In the table that follows, 13 crystals that contain phosphorus are listed together with their maximum zone-centre phonon frequency without LO shift, density and mean nearest-neighbour distance. These values were not measured but calculated, with PET-OMat-S in UPET.

| crystal | max. phonon at Γ, no LO shift (cm⁻¹) | density (g/cm³) | mean nearest-neighbour distance (Å) |
|---|---|---|---|
| K4PbP2 (R-3m) | 230 | 2.6 | 3.090 |
| BiP (R3m) | 234 | 7.6 | 2.763 |
| Fe2PCl (P-4m2) | 299 | 4.9 | 2.287 |
| In8SbP7 (Cm) | 311 | 4.7 | 2.592 |
| MgCuP (P-62m) | 320 | 4.4 | 2.500 |
| AlIn2SbP2 (Imm2) | 355 | 4.4 | 2.556 |
| SnP3 (R-3m) | 392 | 4.1 | 2.350 |
| Al3SbP2 (I-4m2) | 402 | 3.1 | 2.455 |
| MgSiAsP (I2_12_12_1) | 445 | 2.9 | 2.375 |
| Al3AsPN (P3m1) | 651 | 3.1 | 2.172 |
| Fe3PO7 (R3m) | 1028 | 3.9 | 1.758 |
| AlB2PN2 (P3m1) | 1040 | 3.1 | 1.657 |
| Ta2NbPO10 (Pm) | 1239 | 5.7 | 1.782 |

As a tendency, the mean nearest-neighbour distance decreased across the table as the maximum zone-centre phonon frequency without LO shift increased. An exception was found in AlIn2SbP2 and Fe2PCl. Although the maximum zone-centre phonon frequency without LO shift was higher for AlIn2SbP2 (355 cm⁻¹) than for Fe2PCl (299 cm⁻¹), the mean nearest-neighbour distance of AlIn2SbP2 was larger: 2.556 Å against 2.287 Å. Among the crystals of the table, Ta2NbPO10 had the highest maximum zone-centre phonon frequency without LO shift, at 1239 cm⁻¹, and K4PbP2 the lowest, at 230 cm⁻¹.